### Density of states near the Fermi level, Fermi velocity and mean nearest-neighbour distance across crystals that contain gallium

For 19 crystals that contain gallium, the density of states near the Fermi level, Fermi velocity and mean nearest-neighbour distance were calculated with PBEsol. The calculations were run in VASP 6.6.1, and the results are collected in the table below.

```
crystal    structure  DOS within 0.2 eV of the Fermi level (states/eV per atom)  mean Fermi velocity (×10⁵ m/s)  mean nearest-neighbour distance (Å)
GaTlSeO         Pmm2                                                       0.19                            9.04                                 2.21
GaCu3     Cu3Au type                                                       0.29                           10.93                                 2.57
GaInTeSe        P3m1                                                       0.31                            6.39                                 2.75
GaBSbAs          R3m                                                       0.36                            8.94                                 2.22
GaAgAu2        F-43m                                                       0.36                            9.02                                 2.79
MnGa2Ir       P4/mmm                                                       0.38                            5.55                                 2.59
GaSbAsN          R3m                                                       0.43                            5.72                                 2.30
Ga2AsP          R-3m                                                       0.45                            8.38                                 2.57
GaAuSO          P3m1                                                       0.48                            2.46                                 2.16
GaAuTe2         R-3m                                                       0.49                            8.94                                 2.86
Sc2GaCo       P4/mmm                                                       0.53                            3.93                                 2.74
GaNi2Cu      Heusler                                                       0.58                            4.94                                 2.45
GaTlTe2       P4/mmm                                                       0.58                            5.07                                 3.10
VGaGeC           R3m                                                       0.72                            2.73                                 2.02
GaPd3     Cu3Au type                                                       0.87                            3.27                                 2.73
TiGa          P4/nmm                                                       0.90                            2.72                                 2.81
GaFe2Au      Heusler                                                       0.95                            3.12                                 2.59
GaFe2Co      Heusler                                                       1.16                            2.54                                 2.45
Mn3Ga     Cu3Au type                                                       1.39                            2.04                                 2.53
```

In general, the density of states near the Fermi level falls as the Fermi velocity rises, though not in every case. The tendency does not hold for GaPd3 and GaAuSO: GaPd3 has the higher Fermi velocity, 3.27 ×10⁵ m/s against 2.46 ×10⁵ m/s, but a higher density of states near the Fermi level, 0.87 states/eV per atom against 0.48 states/eV per atom.

The tendency is broken once more by GaAuTe2 in comparison with MnGa2Ir. Of the two, GaAuTe2 shows the higher Fermi velocity, 8.94 ×10⁵ m/s as opposed to 5.55 ×10⁵ m/s. Its density of states near the Fermi level of 0.49 states/eV per atom is higher than that of MnGa2Ir, which is 0.38 states/eV per atom. The density of states near the Fermi level ranges from 0.19 states/eV per atom for GaTlSeO to 1.39 states/eV per atom for Mn3Ga.